## Ionisation energy, minimum direct gap and electron affinity of films that contain oxygen

The table lists the ionisation energy, minimum direct gap and electron affinity of 12 films that contain oxygen, calculated with PBE in CP2K. The structures were not relaxed with the method used here but were obtained earlier with LDA.

```
crystal,crystal structure,film,ionisation energy (eV),minimum direct gap (eV),electron affinity (eV)
TiSiO4(010),Cmmm,6.2 Å,7.813,1.439,6.4
HfTiO4(100),P-42_1m,9.3 Å,7.631,3.008,4.6
TiZnMoO6(010),Cm,7.3 Å,6.876,2.577,4.3
Zr2TeSO2(100),P2_1,17.4 Å,5.231,1.316,4.2
Bi2SeO2(101),I4/mmm,7.3 Å,4.638,1.825,2.8
MgSnO3(0001),R-3,18.6 Å,5.961,3.228,2.8
Al2CO(11-20),P-6m2,8.6 Å,5.204,2.901,2.5
NaNbO3(11-20),R3c,5.4 Å,5.585,3.432,2.2
LaLuO3(100),Pnma,11.8 Å,5.182,3.146,2.0
MgSiO3(10-11),R-3,15.6 Å,5.477,3.519,2.0
HfO2(100),P4_2/nmc,19.5 Å,5.684,3.928,1.8
NaCNO(11-20),R3m,6.9 Å,6.174,4.763,1.5
```

NaCNO(11-20) has the largest minimum direct gap in the table (4.763 eV). The smallest minimum direct gap is found for Zr2TeSO2(100) (1.316 eV). There is a general tendency for the minimum direct gap to be smaller where the electron affinity is larger. The tendency does not hold for HfTiO4(100) and Bi2SeO2(101). The electron affinity of HfTiO4(100), 4.6 eV, is larger than that of Bi2SeO2(101), 2.8 eV, but its minimum direct gap, 3.008 eV, is larger than the 1.825 eV of Bi2SeO2(101).